**Calculated mean nearest-neighbour distance, elastic constant C11 and longitudinal speed of sound of crystals that contain antimony**

I calculated the mean nearest-neighbour distance, elastic constant C11 and longitudinal speed of sound of 14 crystals that contain antimony with PBEsol, running the unnamed code, and set out the values in the table below.

| crystal | mean nearest-neighbour distance (Å) | C11 (GPa) | longitudinal speed of sound (km/s) |
|---|---|---|---|
| PdSb3 (Im-3) | 2.676 | 132.88 | 4.0 |
| AlIn3Sb3P (R3m) | 2.587 | 86.16 | 4.0 |
| Ga2SbAs (P3m1) | 2.510 | 110.53 | 4.4 |
| Al4GeSb2Te (I-42m) | 2.544 | 79.56 | 4.7 |
| Pt7Sb (Fm-3m) | 2.808 | 295.27 | 4.0 |
| In3SbAsP (P3m1) | 2.622 | 89.17 | 4.0 |
| In3Sb2P (P3m1) | 2.682 | 80.42 | 3.8 |
| GaIn3Sb2As2 (P-4m2) | 2.650 | 80.05 | 3.8 |
| RuSbO3 (R3c) | 2.077 | 298.98 | 5.6 |
| FeNiSb (half-Heusler) | 2.495 | 155.28 | 4.5 |
| Ga4SbAsP2 (I-42m) | 2.424 | 111.36 | 5.1 |
| Ga2SbAsN2 (P3m1) | 2.137 | 146.00 | 4.8 |
| Ga7InSb8 (F-43m) | 2.659 | 76.02 | 3.9 |
| VFeSb (half-Heusler) | 2.477 | 311.15 | 5.7 |

A higher longitudinal speed of sound goes, in most cases, with a smaller mean nearest-neighbour distance. A counterexample: Pt7Sb (longitudinal speed of sound 4.0 km/s, mean nearest-neighbour distance 2.808 Å) and GaIn3Sb2As2 (longitudinal speed of sound 3.8 km/s, mean nearest-neighbour distance 2.650 Å). The longitudinal speed of sound of Pt7Sb is higher, yet its mean nearest-neighbour distance is larger. VFeSb and Ga2SbAsN2 also run against the tendency: the longitudinal speed of sound is 5.7 km/s for VFeSb and 4.8 km/s for Ga2SbAsN2, yet the mean nearest-neighbour distance is 2.477 Å for VFeSb and 2.137 Å for Ga2SbAsN2, so the mean nearest-neighbour distance of VFeSb is larger. The mean nearest-neighbour distance ranges from 2.077 Å for RuSbO3 to 2.808 Å for Pt7Sb.